**Calculated change in volume per atom, substitution energy and distance to the site's neighbours for gold-doped crystals**

The table lists change in volume per atom, substitution energy and distance to the site's neighbours for 14 gold-doped crystals. All values were calculated with PET-OMAD-S in UPET 0.3.1.

```
crystal     crystal structure                                                              defect  change in volume (%)  substitution energy (eV)  mean distance to neighbours (Å)
Mg                        fcc                                          Au-doped, cell of 27 atoms                  -2.3                     -1.11                           3.0592
TiPt3                P6_3/mmc                                          Au-doped, cell of 32 atoms                   0.4                      0.86                           2.7755
PdPt                     R-3m                                          Au-doped, cell of 32 atoms                   0.4                      0.22                           2.7704
AgW4                   I4/mmm                                          Au-doped, cell of 25 atoms                   0.0                     -0.87                           2.9556
PdPtSi           half-Heusler                                          Au-doped, cell of 24 atoms                   1.0                      1.36                           2.5023
Cu3HgC                   R-3m                                          Au-doped, cell of 35 atoms                  -0.7                     -0.19                           2.7415
LiAg7                   Fm-3m                                          Au-doped, cell of 32 atoms                   0.0                     -0.15                           2.8512
ZrTi2PtSi4                 Pm                                          Au-doped, cell of 32 atoms                   1.1                      1.30                           2.6788
Ag5Pb2O6                P-31m                                          Au-doped, cell of 26 atoms                   0.0                      0.89                           2.3241
PtSb                NiAs type                                          Au-doped, cell of 32 atoms                   0.8                      0.82                           2.8121
Pt3Ru2                   R-3m                                          Au-doped, cell of 35 atoms                   0.4                      0.33                           2.7847
InCu2Ag3                P-6m2                                          Au-doped, cell of 24 atoms                   0.0                     -0.17                           2.8812
CdGeP2                  I-42d                                          Au-doped, cell of 32 atoms                  -1.2                      0.37                           2.4058
Al2Cu                   P-3m1  Au-doped, +2% biaxial strain in the (0001) plane, cell of 27 atoms                   0.9                     -0.51                           2.7813
```

Au-doped Mg has the largest distance to the site's neighbours in the table, 3.0592 Å. Au-doped Ag5Pb2O6 has the smallest distance to the site's neighbours, 2.3241 Å. The distance to the site's neighbours mostly runs against the substitution energy. A higher substitution energy tends to mean a smaller distance to the site's neighbours. Compare Au-doped PtSb with Au-doped Cu3HgC. Au-doped PtSb has the higher substitution energy (0.82 eV against -0.19 eV), but its distance to the site's neighbours is larger (2.8121 Å against 2.7415 Å). Au-doped LiAg7 against Au-doped Al2Cu is likewise an exception. Substitution energy: -0.15 eV for Au-doped LiAg7, -0.51 eV for Au-doped Al2Cu. Distance to the site's neighbours: 2.8512 Å for Au-doped LiAg7, 2.7813 Å for Au-doped Al2Cu. So Au-doped LiAg7 has the higher substitution energy but the larger distance to the site's neighbours.

The energies listed assume neutral defects and the pure elements as the source and sink of atoms.